### Band gap, formation energy, lattice parameter c and density of states near the Fermi level, computed for crystals of space group C2

We calculated band gap, formation energy, lattice parameter c and density of states near the Fermi level for 6 crystals of space group C2 with r2SCAN+rVV10, using the unnamed plane-wave code, and put the results in the table below.

```
crystal	band gap (eV)	formation energy (eV/atom)	c (Å)	DOS within 0.2 eV of the Fermi level (states/eV per atom)
ZrCoSi2Ge2	0.0	-0.001	5.029	0.59
ZrPtSi2Ge2	0.0	-0.142	5.262	0.48
ZrPdSi2Ge2	0.0	-0.157	5.265	0.48
ZrNiSi2Ge2	0.0	-0.038	5.066	0.47
NiAuSn6Bi2	0.0	0.009	6.474	0.43
Pd5PtC2	0.0	0.157	5.587	0.42
```

The range of lattice parameter c runs from 5.029 Å for ZrCoSi2Ge2 up to 6.474 Å for NiAuSn6Bi2. Crystals with a larger lattice parameter c mostly have a lower density of states near the Fermi level. ZrPdSi2Ge2 and ZrNiSi2Ge2 don't follow the trend. The lattice parameter c of ZrPdSi2Ge2 is 5.265 Å, that of ZrNiSi2Ge2 5.066 Å, yet ZrPdSi2Ge2 has the higher density of states near the Fermi level: 0.48 states/eV per atom against 0.47 states/eV per atom. With lattice parameter c at 5.029 Å and 5.066 Å, ZrCoSi2Ge2 and ZrNiSi2Ge2 are practically twins there, but not in density of states near the Fermi level, where they have 0.59 states/eV per atom and 0.47 states/eV per atom. Here lattice parameter c neither rises nor falls all the way as one element moves down its group: ZrNiSi2Ge2 5.066 Å, ZrPdSi2Ge2 5.265 Å, ZrPtSi2Ge2 5.262 Å.